Calculated maximum atomic spin moment and gap between filled and empty levels of point defects in crystals that contain tantalum

This table holds 12 point defects in crystals that contain tantalum. Its columns give the maximum atomic spin moment and gap between filled and empty levels. All values came from PBE calculations in CP2K.

| crystal | crystal structure | defect | max. spin moment of an atom (μB) | gap between filled and empty levels (eV) |
|---|---|---|---|---|
| K2TaNbO6 | P4/mmm | Ru-doped, cell of 40 atoms | 1.846 | 0.24 |
| Ta3SbO10 | Pm | 5% N | 1.026 | 1.01 |
| LuScTa2O8 | P2 | Mo-doped, cell of 24 atoms | 0.912 | 0.33 |
| LaTaO4 | P2_1/c | Mo-doped, cell of 24 atoms | 0.870 | 0.18 |
| Y2TaNbO8 | C2 | 6.25% N | 0.774 | 0.74 |
| LaYTa2O8 | P2 | P-doped, cell of 24 atoms | 0.726 | 0.34 |
| YTaO4 | P2/c | Y-on-Ta antisite, cell of 24 atoms | 0.586 | 0.26 |
| Na2TaNbO6 | R-3 | Na-on-Nb antisite, cell of 40 atoms | 0.440 | 0.00 |
| LiTaO3 | Cmcm | Li vacancy, cell of 29 atoms | 0.192 | 0.00 |
| Li2TaNbO6 | R3 | Li vacancy (site 1 of 2), cell of 39 atoms | 0.079 | 0.00 |
| TaNb6N7 | P-6m2 | 14.3% F | 0.000 | 0.00 |
| TaNbO5 | P2_1/m | O vacancy (site 4 of 4), cell of 27 atoms | 0.000 | 0.00 |

Gap between filled and empty levels and maximum atomic spin moment tended to rise together. A larger gap between filled and empty levels usually came with a larger maximum atomic spin moment. An exception appeared with Y2TaNbO8 with 6.25% N. Its gap between filled and empty levels of 0.74 eV exceeded the 0.24 eV of Ru-doped K2TaNbO6. Its maximum atomic spin moment of 0.774 μB was nonetheless smaller than that of Ru-doped K2TaNbO6, which was 1.846 μB.